### Table of maximum zone-centre phonon frequency without LO shift, lattice parameter a and effective electron mass, crystals of space group P4/nmm

The table lists maximum zone-centre phonon frequency without LO shift, lattice parameter a and effective electron mass for 7 crystals of space group P4/nmm. All values were calculated with PBE+D3(BJ) in the unnamed code.

| crystal | max. phonon at Γ, no LO shift (cm⁻¹) | a (Å) | electron mass (mₑ) |
|---|---|---|---|
| BaSnF4 | 437.4 | 4.403 | 0.65 |
| BaO | 297.7 | 4.657 | 0.43 |
| SrIF | 280.7 | 4.243 | 0.42 |
| SrO | 372.8 | 4.419 | 0.38 |
| ZnSnO2 | 526.3 | 3.879 | 0.37 |
| PbO | 395.4 | 4.035 | 0.32 |
| LaBiS2O | 491.5 | 4.021 | 0.26 |

The maximum zone-centre phonon frequency without LO shift is highest for ZnSnO2 (526.3 cm⁻¹) and lowest for SrIF (280.7 cm⁻¹). Sorted by maximum zone-centre phonon frequency without LO shift, the crystals show a mostly falling lattice parameter a. A crystal with a higher maximum zone-centre phonon frequency without LO shift usually has a smaller lattice parameter a. SrO and SrIF break the trend. The maximum zone-centre phonon frequency without LO shift is higher for SrO (372.8 cm⁻¹) than for SrIF (280.7 cm⁻¹). The lattice parameter a is larger for SrO (4.419 Å) than for SrIF (4.243 Å).